### Crystals that contain bromine: elastic constant C12, shear modulus, elastic constant C33 and volume per atom

For 12 crystals that contain bromine I calculated the elastic constant C12, shear modulus, elastic constant C33 and volume per atom with PET-OMat-S, running the calculations in UPET. The table lists the results.

<table>
<tr><th>crystal</th><th>structure</th><th>C12 (GPa)</th><th>shear modulus (GPa)</th><th>C33 (GPa)</th><th>volume per atom (Å³)</th></tr>
<tr><td>NaTiBrN</td><td>R3m</td><td>57.65</td><td>35.61</td><td>108.5</td><td>16.6</td></tr>
<tr><td>Li5BrCl4</td><td>R-3m</td><td>17.92</td><td>19.04</td><td>61.6</td><td>17.8</td></tr>
<tr><td>Li4BrCl3</td><td>R-3m</td><td>17.62</td><td>18.77</td><td>60.7</td><td>18.0</td></tr>
<tr><td>Ti4P2IBr</td><td>P-6m2</td><td>52.78</td><td>57.40</td><td>161.7</td><td>18.1</td></tr>
<tr><td>Cu3Ag2BrCl4</td><td>R3m</td><td>30.29</td><td>8.63</td><td>73.3</td><td>22.8</td></tr>
<tr><td>ZrBrCl</td><td>P4/nmm</td><td>38.55</td><td>37.79</td><td>120.7</td><td>24.0</td></tr>
<tr><td>RbTiPBr2</td><td>P-6m2</td><td>41.07</td><td>9.92</td><td>75.1</td><td>30.4</td></tr>
<tr><td>RbTaBr3</td><td>P6_3/mmc</td><td>16.87</td><td>7.31</td><td>95.0</td><td>31.6</td></tr>
<tr><td>CsLiBr2</td><td>P4/nmm</td><td>19.86</td><td>5.20</td><td>25.8</td><td>34.7</td></tr>
<tr><td>Tl3BrCl2</td><td>P-6m2</td><td>14.95</td><td>5.00</td><td>32.2</td><td>35.9</td></tr>
<tr><td>K3BaSe2Br</td><td>P4/mmm</td><td>9.62</td><td>8.60</td><td>50.1</td><td>41.5</td></tr>
<tr><td>Cs4NbBiBr12</td><td>R-3m</td><td>3.82</td><td>2.64</td><td>6.5</td><td>41.9</td></tr>
</table>

On the whole, a higher elastic constant C33 goes with a higher shear modulus in this table. Against this tendency, the shear modulus of RbTaBr3 (7.31 GPa) is lower than that of Li4BrCl3 (18.77 GPa), although RbTaBr3 has a higher elastic constant C33 (95.0 GPa against 60.7 GPa). RbTiPBr2 and Li5BrCl4 also go against the tendency. RbTiPBr2 has the higher elastic constant C33 (75.1 GPa against 61.6 GPa), yet its shear modulus of 9.92 GPa is lower than that of Li5BrCl4, which is 19.04 GPa. The mean elastic constant C33 comes to 115.1 GPa over the 3 crystals that contain titanium, and to 58.4 GPa over all others. I find the highest elastic constant C33 for Ti4P2IBr (161.7 GPa) and the lowest elastic constant C33 for Cs4NbBiBr12 (6.5 GPa).